## Calculated density of states near the Fermi level and volume per atom for crystals that contain tantalum

This table reports calculated density of states near the Fermi level and volume per atom for 8 crystals that contain tantalum. The calculations used PBE in VASP 6.6.1. Mean atomic masses were determined from the formulas and are not computed results.

```
crystal      structure  DOS within 0.2 eV of the Fermi level (states/eV per atom)  volume per atom (Å³)  mean atomic mass (u)
Ti2TaC3           Immm                                                        0.3                  10.6                 52.12
TaSi3SnC3         Pmm2                                                        0.3                  14.9                 52.49
Ta2NbN3             Cm                                                        0.0                  10.9                 82.80
Ta3Si5            Pmmm                                                        0.4                  15.5                 85.41
Ta2Au2P3Cl3       Amm2                                                        0.4                  19.6                 95.51
Ta3W2C5         I4/mmm                                                        0.3                  10.9                 97.06
TaP              P-62m                                                        0.4                  18.1                105.96
Ta3Ru5W2          P2/m                                                        0.6                  15.6                141.59
```

The data show a tendency for the volume per atom to be larger in crystals whose density of states near the Fermi level is higher. Comparing Ta3Ru5W2 with Ta2Au2P3Cl3 gives a counterexample. The density of states near the Fermi level of Ta3Ru5W2 (0.6 states/eV per atom) exceeds that of Ta2Au2P3Cl3 (0.4 states/eV per atom), while the volume per atom of Ta3Ru5W2 (15.6 Å³) is smaller than that of Ta2Au2P3Cl3 (19.6 Å³). With 19.6 Å³, Ta2Au2P3Cl3 shows the largest volume per atom of the crystals listed, whereas Ti2TaC3 shows the smallest volume per atom, 10.6 Å³. Separating the 3 crystals that contain carbon from the others gives mean volume per atom values of 12.1 Å³ and 15.9 Å³, respectively.